Elastic constant C13, volume per atom and density of crystals that contain oxygen

The table lists the elastic constant C13, volume per atom and density of 12 crystals that contain oxygen, calculated with MACE-MPA-0 in MACE 0.3.16.

<table>
<tr><th>crystal</th><th>structure</th><th>C13 (GPa)</th><th>volume per atom (Å³)</th><th>density (g/cm³)</th></tr>
<tr><td>Cu3AuO2</td><td>R-3m</td><td>84</td><td>14.3</td><td>8.139</td></tr>
<tr><td>RbYHf2O6</td><td>P4/mmm</td><td>95</td><td>13.9</td><td>7.518</td></tr>
<tr><td>ScTaCd2O6</td><td>P4/mmm</td><td>97</td><td>13.2</td><td>6.863</td></tr>
<tr><td>Sn2PbO4</td><td>P4_2/mbc</td><td>31</td><td>18.7</td><td>6.450</td></tr>
<tr><td>AlIn3Cd2O8</td><td>R-3m</td><td>84</td><td>13.5</td><td>6.368</td></tr>
<tr><td>As2SeO2</td><td>I4/mmm</td><td>40</td><td>14.8</td><td>5.853</td></tr>
<tr><td>AlGaO3</td><td>R3c</td><td>119</td><td>9.3</td><td>5.160</td></tr>
<tr><td>CaZn5O6</td><td>P3m1</td><td>82</td><td>13.3</td><td>4.820</td></tr>
<tr><td>TiAl2GaO6</td><td>R3</td><td>118</td><td>9.5</td><td>4.656</td></tr>
<tr><td>Ba2ZrSi2O8</td><td>P4bm</td><td>50</td><td>15.9</td><td>4.422</td></tr>
<tr><td>AlCuC2O6</td><td>R-3</td><td>52</td><td>9.7</td><td>3.589</td></tr>
<tr><td>AlPO4</td><td>I-4</td><td>14</td><td>16.4</td><td>2.060</td></tr>
</table>

No crystal in the table exceeds the elastic constant C13 of AlGaO3, which is 119 GPa, and none falls below that of AlPO4, which is 14 GPa. In most of the table, where the volume per atom is larger, the elastic constant C13 is lower. RbYHf2O6 and AlCuC2O6 run against this tendency. Although the volume per atom of RbYHf2O6 is larger, 13.9 Å³ as against 9.7 Å³, its elastic constant C13 (95 GPa) is higher than that of AlCuC2O6 (52 GPa).